For 10 point defects in crystals that contain arsenic, distance to the site's neighbours, change in volume per atom and maximum gap near the Fermi level were computed with the unnamed code at the PBEsol level and are collected below.

| crystal | crystal structure | defect | mean distance to neighbours (Å) | change in volume (%) | max. gap near the Fermi level (eV) |
|---|---|---|---|---|---|
| Ga3In4AsP6 | Cm | C-doped, cell of 28 atoms | 2.1234 | -3.5 | 0.61 |
| GaAs | wurtzite | Cu-doped, cell of 36 atoms | 2.3449 | -0.9 | 0.33 |
| Ba2ZnAsN | P2_1/m | Cu-doped, cell of 40 atoms | 1.8747 | -0.3 | 0.41 |
| GaAlAs2 | Cm | Si-doped, cell of 36 atoms | 2.3988 | -0.3 | 1.09 |
| AlGa5As3P3 | Cm | Ge-doped, cell of 36 atoms | 2.4007 | 0.1 | 0.82 |
| AlGa7As8 | Pm | Ge-doped, cell of 32 atoms | 2.4174 | 0.1 | 0.52 |
| Cu6Hg3As4S12 | R3 | P-doped, cell of 25 atoms | 2.2969 | 0.2 | 0.29 |
| Al4As3P | Amm2 | Ge-doped, cell of 64 atoms | 2.4417 | 0.5 | 1.09 |
| Ga2In2As3N | Pm | 25% Sn | 2.4261 | 3.7 | 0.42 |
| AlAs | zinc blende | 12.5% Bi | 2.6256 | 4.4 | 0.61 |

Among all entries, AlAs with 12.5% Bi has the largest change in volume per atom at 4.4 %, while C-doped Ga3In4AsP6 has the smallest at -3.5 %. A larger change in volume per atom mostly goes with a larger distance to the site's neighbours, though not in every case. Compared with Si-doped GaAlAs2, P-doped Cu6Hg3As4S12 has a larger change in volume per atom (0.2 % versus -0.3 %) and yet a smaller distance to the site's neighbours (2.2969 Å versus 2.3988 Å). Crystals that contain phosphorus (3 in total) have a mean change in volume per atom of -1.0 %, against 1.0 % for the others.